# Films with (010) faces that contain phosphorus, computed surface energy and electron affinity

The table below lists the surface energy and electron affinity of 13 films with (010) faces that contain phosphorus, calculated with r2SCAN in VASP 6.6.1.

| crystal | crystal structure | film | surface energy (J/m²) | electron affinity (eV) |
|---|---|---|---|---|
| TaNbAsP(010) | Pc | 14.3 Å | 2.040 | 4.109 |
| RuPSe(010) | P2_1/c | 11.8 Å | 1.246 | 4.749 |
| Al2GaAsP2(010) | Imm2 | 7.8 Å | 0.927 | 4.173 |
| Ga4InP5(010) | Cm | 5.8 Å | 0.902 | 4.849 |
| Ga3As2P(010) | Imm2 | 5.9 Å | 0.782 | 4.812 |
| GaIn2P3(010) | Imm2 | 18.2 Å | 0.764 | 3.861 |
| AlIn2P3(010) | Cc | 10.5 Å | 0.725 | 3.679 |
| MgGeP2(010) | Pna2_1 | 12.2 Å | 0.703 | 4.021 |
| AlGa3P2N2(010) | Cm | 3.5 Å | 0.688 | 3.163 |
| In4AsP3(010) | Cm | 6.3 Å | 0.650 | 4.133 |
| AlIn2AsP2(010) | Cm | 4.1 Å | 0.607 | 3.525 |
| Al2In2BP5(010) | Cm | 3.8 Å | 0.594 | 3.742 |
| Al2GaInSb2P2(010) | Cm | 8.3 Å | 0.469 | 3.713 |

A higher surface energy generally goes together with a larger electron affinity in this table. Comparing TaNbAsP(010) with Ga3As2P(010) gives a counterexample. The surface energy is higher for TaNbAsP(010) (2.040 J/m² against 0.782 J/m²), while the electron affinity is smaller (4.109 eV against 4.812 eV). The 6 crystals that contain aluminium have a mean electron affinity of 3.666 eV, the remaining ones a mean of 4.362 eV. The electron affinity ranges from 3.163 eV for AlGa3P2N2(010) to 4.849 eV for Ga4InP5(010).